## Table of crystals of space group C2/m with their formation energy and net spin moment per atom

The table lists the formation energy and net spin moment per atom of 7 crystals of space group C2/m, calculated with PBEsol in Quantum ESPRESSO. The calculations do not produce the mean atomic mass. It follows from the formula.

| crystal | formation energy (eV/atom) | mean atomic mass (u) | net moment per atom (μB) |
|---|---|---|---|
| Fe2Ni4Pt3 | −0.14 | 103.5 | 1.060 |
| Mn3Cd3O8 | −1.44 | 45.0 | 0.740 |
| Li2VFeS4 | −0.97 | 31.1 | 0.250 |
| Mn5Se8 | −0.42 | 69.7 | 0.177 |
| Li3VCo2O6 | −1.79 | 23.8 | 0.167 |
| Mn5S8 | −0.66 | 40.9 | 0.141 |
| Mn5O8 | −1.74 | 31.0 | 0.077 |

When we move to crystals whose net spin moment per atom is larger, the mean atomic mass mostly becomes higher too. Compare Mn3Cd3O8 with Mn5Se8: the net spin moment per atom is 0.740 μB for Mn3Cd3O8 and 0.177 μB for Mn5Se8, while the mean atomic mass is 45.0 u and 69.7 u. So the crystal with the larger net spin moment per atom here has the lower mean atomic mass. The net spin moment per atom ranges from 0.077 μB for Mn5O8 to 1.060 μB for Fe2Ni4Pt3.